Films that contain tungsten: work function and surface energy

The table below lists the work function and surface energy of 13 films that contain tungsten. All values were calculated with PBEsol in VASP.

<table>
<tr><th>crystal</th><th>crystal structure</th><th>film</th><th>work function (eV)</th><th>surface energy (J/m²)</th></tr>
<tr><td>HfWCN(11-20)</td><td>P3m1</td><td>4.5 Å</td><td>4.048</td><td>3.1</td></tr>
<tr><td>TaWN2(100)</td><td>Imm2</td><td>4.3 Å</td><td>4.127</td><td>2.9</td></tr>
<tr><td>TiW2CN2(11-20)</td><td>P-6m2</td><td>5.7 Å</td><td>4.380</td><td>3.6</td></tr>
<tr><td>WMoSi3Ge(010)</td><td>Amm2</td><td>4.6 Å</td><td>4.419</td><td>2.3</td></tr>
<tr><td>TaWMoP3(11-20)</td><td>P3m1</td><td>9.7 Å</td><td>4.470</td><td>2.7</td></tr>
<tr><td>W2MoSi6(110)</td><td>I4/mmm</td><td>4.5 Å</td><td>4.494</td><td>2.5</td></tr>
<tr><td>WMo3(010)</td><td>Cmmm</td><td>4.4 Å</td><td>4.542</td><td>3.1</td></tr>
<tr><td>CrW2MoN4(010)</td><td>Cm</td><td>7.1 Å</td><td>4.551</td><td>2.4</td></tr>
<tr><td>WN(11-20)</td><td>WC type</td><td>7.1 Å</td><td>4.602</td><td>2.1</td></tr>
<tr><td>W3Mo2(010)</td><td>Fmmm</td><td>4.5 Å</td><td>4.626</td><td>3.2</td></tr>
<tr><td>VW(010)</td><td>Cmmm</td><td>4.4 Å</td><td>4.750</td><td>3.2</td></tr>
<tr><td>TaW(010)</td><td>Cmm2</td><td>9.2 Å</td><td>4.889</td><td>3.0</td></tr>
<tr><td>ReW2(001)</td><td>Fmmm</td><td>13.3 Å</td><td>5.036</td><td>3.6</td></tr>
</table>

In this table, the surface energy and the work function show no clear relation.